The table below gathers 8 point defects in crystals that contain tellurium and gives their distance to the site's neighbours and density of states near the Fermi level, all calculated with PBE+D3(BJ) in VASP 6.6.1.

| crystal | crystal structure | defect | mean distance to neighbours (Å) | DOS within 0.4 eV of the Fermi level (states/eV per atom) |
|---|---|---|---|---|
| Zr2Hf3Te5S5 | P3m1 | 16.7% Sc | 2.5333 | 0.2 |
| GaTe | P6_3/mmc | Si-doped, cell of 32 atoms | 2.5919 | 0.1 |
| VWTe2S2 | P-6m2 | Cr-doped, cell of 24 atoms | 2.6272 | 0.4 |
| Pt3TeSe5 | P3m1 | Sb-doped, cell of 36 atoms | 2.6733 | 0.3 |
| PtTe2 | CdI2 type | 5.56% Sb | 2.7000 | 0.4 |
| ZrHfTeS3 | P3m1 | 16.7% As | 2.7456 | 0.3 |
| IrTe2 | C2/m | 12.5% Al, +0.75% biaxial strain in the (11-20) plane | 2.7797 | 0.5 |
| ZrTe2 | CdI2 type | 25% Br, −0.75% biaxial strain in the (0001) plane | 2.8093 | 0.5 |

Zr2Hf3Te5S5 with 16.7% Sc has the smallest distance to the site's neighbours in the table (2.5333 Å), and ZrTe2 with 25% Br the largest (2.8093 Å). There is a general trend linking the two properties. Crystals whose density of states near the Fermi level is higher mostly have a distance to the site's neighbours that is larger too. The trend does not always hold. Cr-doped VWTe2S2 has a higher density of states near the Fermi level than ZrHfTeS3 with 16.7% As (0.4 states/eV per atom against 0.3 states/eV per atom), yet its distance to the site's neighbours is smaller: 2.6272 Å compared with 2.7456 Å.